Point defects in crystals that contain tellurium: change in volume per atom and distance to the site's neighbours

The table lists the change in volume per atom and distance to the site's neighbours of 12 point defects in crystals that contain tellurium, calculated with PBE in VASP 6.6.1.

\begin{tabular}{lrrrr}
\hline
crystal & crystal structure & defect & change in volume (\%) & mean distance to neighbours (Å) \\
\hline
Ni5Te8 & P-3m1 & 6.25\% I & 1.32 & 2.71 \\
MgCd2Te3 & P3m1 & Sb-doped, cell of 24 atoms & -0.22 & 2.82 \\
Zn2TeSe & P3m1 & P-doped, cell of 36 atoms & -0.87 & 2.35 \\
Cd3TeSeS & P3m1 & Br-doped, cell of 36 atoms & 2.75 & 3.00 \\
Zn5HgTeS5 & P3m1 & Ga-doped, cell of 36 atoms & 1.35 & 2.53 \\
Mn2Cd3Te5 & R3m & Bi-doped, cell of 30 atoms & -0.28 & 2.80 \\
Te5Se & P2 & Bi-doped, cell of 24 atoms & 0.09 & 3.01 \\
Li2GaPTe & P4/mmm & 12.5\% Si & -0.65 & 2.41 \\
ReMoTe2S2 & Imm2 & 25\% As & 0.40 & 2.50 \\
Cd2TeSe & P3m1 & P-doped, cell of 36 atoms & -2.02 & 2.53 \\
GeTe & R3m & 12.5\% Sb & 1.35 & 3.06 \\
GaCuTe2 & R-3m & Pb-doped, cell of 28 atoms & 4.34 & 3.07 \\
\hline
\end{tabular}

With some exceptions, the crystals with larger distances to the site's neighbours are also those with larger changes in volume per atom. The tendency does not hold for Sb-doped MgCd2Te3 and Ga-doped Zn5HgTeS5. The distance to the site's neighbours of Sb-doped MgCd2Te3, 2.82 Å, is larger than that of Ga-doped Zn5HgTeS5, 2.53 Å, but its change in volume per atom, -0.22 %, is smaller than the 1.35 % of Ga-doped Zn5HgTeS5.

Another exception is Bi-doped Mn2Cd3Te5. Its distance to the site's neighbours of 2.80 Å is larger than the 2.50 Å of ReMoTe2S2 with 25% As, yet its change in volume per atom, -0.28 %, is smaller than that of ReMoTe2S2 with 25% As (0.40 %). GeTe with 12.5% Sb and Pb-doped GaCuTe2 have nearly the same distance to the site's neighbours (3.06 Å and 3.07 Å) but clearly different changes in volume per atom (1.35 % and 4.34 %).